# Maximum gap near the Fermi level and substitution energy for silicon-doped crystals

The table below lists the maximum gap near the Fermi level and substitution energy of 8 silicon-doped crystals, calculated with LDA in Quantum ESPRESSO.

```
crystal	crystal structure	defect	max. gap near the Fermi level (eV)	substitution energy (eV)
InPS4	I-4	Si-doped, cell of 30 atoms	2.16	0.01
Ga3InO6	R3	Si-doped, cell of 40 atoms	2.24	-0.53
Mg2AlGa3O8	Imm2	Si-doped, cell of 28 atoms	3.10	-0.07
C	–	Si-doped, sheet, cell of 32 atoms	0.21	2.26
AlCuSe2	I-42d	Si-doped, cell of 32 atoms	0.56	2.41
AlBN2	–	Si-doped, sheet, cell of 32 atoms	2.32	1.65
InAlN2	P3m1	Si-doped, cell of 36 atoms	0.98	1.55
Ga3AlN4	P3m1	Si-doped, cell of 32 atoms	0.21	7.91
```

The substitution energy and the maximum gap near the Fermi level broadly move in opposite directions. Crystals with a higher substitution energy mostly have a smaller maximum gap near the Fermi level. This does not hold for Si-doped AlBN2 and Si-doped InPS4. Although the substitution energy of Si-doped AlBN2 is higher (1.65 eV compared with 0.01 eV), its maximum gap near the Fermi level is larger (2.32 eV compared with 2.16 eV). The substitution energy ranges from -0.53 eV for Si-doped Ga3InO6 to 7.91 eV for Si-doped Ga3AlN4. Of the crystals listed, 3 contain nitrogen. Their mean substitution energy is 3.70 eV, while the others have a mean of 0.82 eV.